# Calculated band gap, mean nearest-neighbour distance and electron affinity of films that contain selenium

For 8 films that contain selenium, the table reports the band gap, mean nearest-neighbour distance and electron affinity as calculated with PBEsol in GPAW 26.7.0.

| crystal | crystal structure | film | band gap (eV) | mean nearest-neighbour distance (Å) | electron affinity (eV) |
|---|---|---|---|---|---|
| LiGaSeS(100) | Pmn2_1 | 9.7 Å | 2.0 | 2.3385 | 3.829 |
| Pb5TeSe4(100) | C2/m | 6.3 Å | 0.5 | 2.8455 | 4.139 |
| CdPbTeSe(11-20) | P3m1 | 9.2 Å | 1.3 | 2.7032 | 3.522 |
| Zn3SeS2(100) | Imm2 | 3.9 Å | 2.7 | 2.2640 | 3.287 |
| Cd2SeS(11-20) | R3m | 6.3 Å | 1.6 | 2.4997 | 4.139 |
| Sn2PbSe3(001) | – | 9 Å, Sn at the surface | 0.2 | 2.9083 | 4.094 |
| ScInSe3(11-20) | P6_3/mmc | 4.3 Å | 1.5 | 2.5861 | 4.175 |
| GeSnTeSe(010) | R3m | 8.4 Å | 0.6 | 2.6781 | 4.111 |

The table shows a tendency for the band gap to be smaller when the mean nearest-neighbour distance is larger. Against the trend, the band gap of CdPbTeSe(11-20) is larger than that of GeSnTeSe(010), 1.3 eV against 0.6 eV, although its mean nearest-neighbour distance is larger, 2.7032 Å against 2.6781 Å.